## Calculated elastic constant C11, elastic constant C12, density and mean nearest-neighbour distance for crystals of three elements

This table covers 6 crystals of three elements. Their elastic constant C11, elastic constant C12, density and mean nearest-neighbour distance were calculated in GPAW 26.7.0 at the PBE level.

```
crystal,C11 (GPa),C12 (GPa),density (g/cm³),mean nearest-neighbour distance (Å)
Na4I3Cl (Pm-3m),31.68,9,3.266,3.18
KSbS2 (R-3m),77.85,21,3.520,2.90
HfTa3C4 (Pm-3m),699.04,110,13.868,2.26
ZrAlC2 (P4/mmm),346.12,126,5.026,2.23
TaSiC2 (P6_3mc),378.12,112,7.771,1.97
GeSiO3 (cubic perovskite),325.46,171,5.223,1.96
```

The highest density in the table belongs to HfTa3C4 (13.868 g/cm³), the lowest to Na4I3Cl (3.266 g/cm³). As the density rises, the elastic constant C11 mostly rises too, though not in every case. Compare GeSiO3 and ZrAlC2: GeSiO3 has the higher density, 5.223 g/cm³ against 5.026 g/cm³, yet its elastic constant C11 of 325.46 GPa is lower than the 346.12 GPa found for ZrAlC2. Mean density: 8.888 g/cm³ for the 3 crystals that contain carbon, 4.003 g/cm³ for the others.